## Degree of spin polarisation near the Fermi level, formation energy and density of states near the Fermi level for a set of crystals that contain platinum

For 10 crystals that contain platinum, the table gives the degree of spin polarisation near the Fermi level, formation energy and density of states near the Fermi level as calculated with PBEsol in VASP.

| crystal | degree of spin polarisation (%) | formation energy (eV/atom) | DOS within 0.2 eV of the Fermi level (states/eV per atom) |
|---|---|---|---|
| MnAl5Co2AuPt (Pm) | 25 | −0.54 | 0.455 |
| GdPt5 (P6/mmm) | 0 | −0.68 | 0.728 |
| CoCu2Pt2 (R3m) | 54 | −0.03 | 0.778 |
| Mn4Pt5 (I4/mmm) | 15 | −0.20 | 0.827 |
| MnFeNiPt (R3m) | 4 | 0.07 | 1.023 |
| Al2Co3Pt3 (Fmmm) | 73 | −0.46 | 1.105 |
| CoNi3PtGe (P3m1) | 54 | −0.12 | 1.279 |
| HoPtBi (P4_2/mmc) | 73 | −0.78 | 1.460 |
| Ni3PdPt4 (P4mm) | 36 | −0.04 | 1.541 |
| Ni6Pt (R-3m) | 78 | 0.05 | 1.660 |

The degree of spin polarisation near the Fermi level ranges from 0 % for GdPt5 to 78 % for Ni6Pt. In most cases, a crystal whose degree of spin polarisation near the Fermi level is higher also has a higher density of states near the Fermi level. An exception: Al2Co3Pt3, with a higher degree of spin polarisation near the Fermi level than Ni3PdPt4 (73 % against 36 %), has a density of states near the Fermi level of 1.105 states/eV per atom, which is lower than the 1.541 states/eV per atom of Ni3PdPt4. Mean degree of spin polarisation near the Fermi level: 15 % for the 3 crystals that contain manganese, 53 % for the rest. It should be kept in mind that these calculations do not decide whether all of the crystals can be made, and that some exist only on paper.